Density of states near the Fermi level, density and volume per atom of crystals of space group Pm that contain silicon

Below are the density of states near the Fermi level, density and volume per atom of 14 crystals of space group Pm that contain silicon. The calculations used r2SCAN as implemented in VASP. The mean atomic mass was obtained from the formula and is not an output of the runs.

| crystal | DOS within 0.2 eV of the Fermi level (states/eV per atom) | mean atomic mass (u) | density (g/cm³) | volume per atom (Å³) |
|---|---|---|---|---|
| Si4GeC3 | 0.09 | 27.63 | 3.695 | 12.42 |
| Ni3PtSiGe3 | 0.31 | 77.14 | 9.304 | 13.77 |
| CoPtIr2Si4 | 0.21 | 93.85 | 11.285 | 13.81 |
| NiPd2IrSi4 | 0.23 | 72.01 | 8.553 | 13.98 |
| ZrNi3Si3Ge | 0.36 | 53.02 | 6.278 | 14.03 |
| Ti3PtSi4 | 0.56 | 56.38 | 6.344 | 14.76 |
| Ti4AlSi3 | 0.50 | 37.84 | 4.115 | 15.27 |
| TiPt3Si4 | 0.49 | 93.18 | 10.109 | 15.31 |
| ZrTi3Si4 | 0.28 | 43.40 | 4.638 | 15.54 |
| Nb3Ni3Si2GeSn | 0.53 | 70.23 | 7.466 | 15.62 |
| HfTi3Si2Ge2 | 0.28 | 65.44 | 6.823 | 15.93 |
| PdPt3SiGe3 | 0.26 | 117.20 | 12.129 | 16.05 |
| Zr2TaWSi4 | 0.46 | 82.45 | 8.513 | 16.08 |
| HfSi3Ge2C2 | 0.08 | 54.00 | 5.461 | 16.42 |

Of all entries, HfSi3Ge2C2 has the largest volume per atom (16.42 Å³) and Si4GeC3 the smallest volume per atom (12.42 Å³). No clear trend links the volume per atom to the mean atomic mass across these crystals. HfTi3Si2Ge2 and PdPt3SiGe3 share almost the same volume per atom (15.93 Å³ and 16.05 Å³). The mean atomic mass still differs clearly, 65.44 u for HfTi3Si2Ge2 against 117.20 u for PdPt3SiGe3.